For each of the 10 boron vacancies below, the maximum atomic spin moment, defect formation energy and outward shift of the neighbours were calculated with r2SCAN, using the unnamed code.

| crystal | crystal structure | defect | max. spin moment of an atom (μB) | defect formation energy (eV) | mean outward shift of neighbours (Å) |
|---|---|---|---|---|---|
| Al3BN4 | Cmc2_1 | B vacancy, cell of 31 atoms | 0.44 | 7.50 | 0.3 |
| Mg3BN3 | P4/mmm | B vacancy, cell of 55 atoms | 0.41 | 5.32 | 0.3 |
| RbBe2BO3F2 | R32 | B vacancy, cell of 35 atoms | 0.70 | 12.20 | 0.1 |
| Co9Ge4B2 | I-42m | B vacancy, cell of 29 atoms | 1.35 | 1.98 | 0.0 |
| BPO4 | I-4 | B vacancy, cell of 47 atoms | 0.46 | 11.92 | 0.1 |
| InBO3 | R-3c | B vacancy, cell of 39 atoms | 0.88 | 11.23 | 0.0 |
| GaBO3 | R-3c | B vacancy, cell of 39 atoms | 0.80 | 11.06 | 0.0 |
| BN | wurtzite | B vacancy, cell of 47 atoms | 0.39 | 7.95 | 0.1 |
| NaMgBO3 | C2/c | B vacancy, cell of 35 atoms | 0.88 | 10.56 | -0.1 |
| B4C | R-3m | B vacancy (next to 5 B and 1 C), cell of 59 atoms | 0.09 | 4.48 | 0.1 |

Of the crystals listed, the B vacancy in Co9Ge4B2 has the largest maximum atomic spin moment (1.35 μB) and the B vacancy in B4C the smallest (0.09 μB). Where the maximum atomic spin moment is larger, the outward shift of the neighbours is usually smaller, although the relation is not strict. The tendency does not hold for the B vacancy in Al3BN4 and the B vacancy in B4C. Although the B vacancy in Al3BN4 has a larger maximum atomic spin moment (0.44 μB, against 0.09 μB for the B vacancy in B4C), its outward shift of the neighbours of 0.3 Å is larger than the 0.1 Å of the B vacancy in B4C.

Only neutral defects are considered, and the pure elements serve as the source and sink of atoms for their energies.